The density of states near the Fermi level, net spin moment per atom and degree of spin polarisation near the Fermi level of 6 crystals that contain zirconium were calculated with revTPSS. The program was VASP. The results are in the table. Structure relaxation was done earlier, with PBE. Unlike the other values, the mean atomic mass follows directly from the formula.

| crystal | structure | DOS within 0.2 eV of the Fermi level (states/eV per atom) | net moment per atom (μB) | mean atomic mass (u) | degree of spin polarisation (%) |
|---|---|---|---|---|---|
| ZrRuPb2O6 | P4/mmm | 0.263 | 0.21 | 70.3 | 72 |
| ZrCo | CsCl type | 0.683 | 0.49 | 75.1 | 60 |
| ZrCrN2 | P4/mmm | 0.360 | 0.72 | 42.8 | 27 |
| Zr2VPd3Si3 | Amm2 | 0.425 | 0.11 | 70.8 | 8 |
| Zr2VIr3Si3 | Amm2 | 0.503 | 0.17 | 99.4 | 5 |
| Zr3Mn3Sn2 | P-6m2 | 0.885 | 1.25 | 84.5 | 2 |

The mean atomic mass and the degree of spin polarisation near the Fermi level mostly move in opposite ways. A crystal with a higher mean atomic mass usually has a lower degree of spin polarisation near the Fermi level. ZrRuPb2O6 has a higher mean atomic mass than ZrCrN2 (70.3 u against 42.8 u). Yet its degree of spin polarisation near the Fermi level is higher: 72 % against 27 %.